Calculated minimum direct gap and formation energy are given for 15 crystals that contain phosphorus. The calculations were done with PBE in Quantum ESPRESSO.

| crystal | structure | minimum direct gap (eV) | formation energy (eV/atom) |
|---|---|---|---|
| GaB3Sb2P2 | R3m | 0.54 | 0.095 |
| Al2In2Sb3P | Pmm2 | 0.15 | -0.175 |
| GaIn5P6 | Pm | 0.47 | -0.258 |
| Ga3In4P7 | R3m | 0.51 | -0.289 |
| Al7Sb4P3 | Imm2 | 0.73 | -0.305 |
| Ga2InAs2P | Imm2 | 0.24 | -0.320 |
| AlIn2As2P | Imm2 | 0.33 | -0.323 |
| Al2InP2N | I-4m2 | 0.26 | -0.455 |
| AlGa5P6 | Pm | 1.68 | -0.462 |
| AlGa3P4 | P-4m2 | 1.69 | -0.480 |
| Al2Ga3AsP4 | Imm2 | 1.41 | -0.489 |
| Al5GaAs4P2 | Cm | 1.69 | -0.507 |
| Al3GaAsP3 | Pmm2 | 1.58 | -0.543 |
| BaPSe3 | P2_1/c | 2.15 | -1.031 |
| GaPO4 | P3_121 | 4.56 | -2.098 |

At the top of the range in minimum direct gap stands GaPO4, with 4.56 eV. At the bottom stands Al2In2Sb3P, with 0.15 eV. In most cases, a higher formation energy goes with a smaller minimum direct gap. Exceptions may occur. GaB3Sb2P2 is an exception. Its formation energy is higher than that of Ga2InAs2P (0.095 eV/atom against -0.320 eV/atom). Yet its minimum direct gap, 0.54 eV, is larger than that of Ga2InAs2P, 0.24 eV. If only the 6 crystals that contain indium are taken, the mean minimum direct gap is 0.33 eV. For the others, the mean is 1.78 eV.